# Computed change in volume per atom, density of states near the Fermi level and distance to the site's neighbours for point defects in crystals that contain carbon

The table lists change in volume per atom, density of states near the Fermi level and distance to the site's neighbours for 11 point defects in crystals that contain carbon. We compute all values with PBEsol in VASP.

```
crystal    crystal structure                      defect  change in volume (%)  DOS within 0.4 eV of the Fermi level (states/eV per atom)  mean distance to neighbours (Å)
Hf2SiC                  Imm2                      25% Sn                 4.321                                                       0.62                            2.358
TaNb3C2N2                 Pm                     12.5% B                 0.681                                                       0.52                            2.260
WSiC2                    R3m  Sb-doped, cell of 28 atoms                 2.847                                                       0.43                            2.132
Ta6NbC7                 R-3m                    14.3% Si                 7.700                                                       0.41                            2.793
Ti2CS               P6_3/mmc  Co-doped, cell of 32 atoms                −0.205                                                       0.37                            1.979
HfNbWC3                 P3m1                      3.7% N                 0.005                                                       0.34                            2.296
ZrTa4C5                 R-3m                       20% B                 1.671                                                       0.30                            2.269
Hf5Al2C3                R-3m                    6.67% Nb                −0.910                                                       0.29                            2.192
Zr2CN                   R-3m                       25% B                 1.425                                                       0.25                            2.333
HfC                rock salt                     12.5% W                −2.734                                                       0.23                            2.228
Si2C                   P-3m1  As-doped, cell of 24 atoms                 3.874                                                       0.23                            2.343
```

Among these crystals, Ta6NbC7 with 14.3% Si shows the largest change in volume per atom (7.700 %), while HfC with 12.5% W shows the smallest (−2.734 %). The change in volume per atom and the distance to the site's neighbours tend to rise together here: a larger change in volume per atom usually comes with a larger distance to the site's neighbours.

Compare Sb-doped WSiC2 with HfNbWC3 with 3.7% N: the change in volume per atom of Sb-doped WSiC2 is larger (2.847 % against 0.005 %), and still its distance to the site's neighbours is smaller, at 2.132 Å against 2.296 Å. The comparison of Co-doped Ti2CS with HfC with 12.5% W yields a further exception. Here Co-doped Ti2CS shows the larger change in volume per atom, −0.205 % against −2.734 % for HfC with 12.5% W, and still its distance to the site's neighbours is smaller, namely 1.979 Å rather than 2.228 Å. Mean change in volume per atom: 3.681 % for the 3 crystals that contain silicon, 0.954 % for all others.